The following table holds the formation energy, band gap, density and volume per atom of 8 crystals of four elements. All values come from calculations with r2SCAN+D3(BJ)-ATM in the unnamed code.

| crystal | structure | formation energy (eV/atom) | band gap (eV) | density (g/cm³) | volume per atom (Å³) |
|---|---|---|---|---|---|
| Hf2SiGeO8 | I-4m2 | -3.15 | 5.72 | 7.27 | 11.15 |
| SrCaTi2O6 | Cmmm | -3.47 | 2.31 | 4.60 | 11.52 |
| K3Ta2NbO9 | P4/mmm | -2.91 | 2.02 | 6.26 | 12.66 |
| Y2ScInN4 | C2/m | -1.54 | 1.33 | 6.18 | 13.22 |
| YGa6InN8 | C2/m | -0.32 | 0.15 | 7.21 | 10.57 |
| Ca3Ag3AsP2 | P-62c | -0.90 | 0.00 | 5.34 | 20.07 |
| TaWMo2As4 | Pmm2 | -0.28 | 0.00 | 10.90 | 16.30 |
| GaSbTeSe2 | R3m | -0.31 | 0.00 | 6.08 | 26.08 |

Sorting by band gap, we find that the formation energy mostly falls as the band gap rises. A comparison of Hf2SiGeO8 and SrCaTi2O6 runs against this tendency. Hf2SiGeO8 has the larger band gap of the two (5.72 eV against 2.31 eV), while its formation energy (-3.15 eV/atom) is higher than that of SrCaTi2O6 (-3.47 eV/atom). The 3 crystals that contain oxygen have a mean band gap of 3.35 eV, and the others have one of 0.30 eV.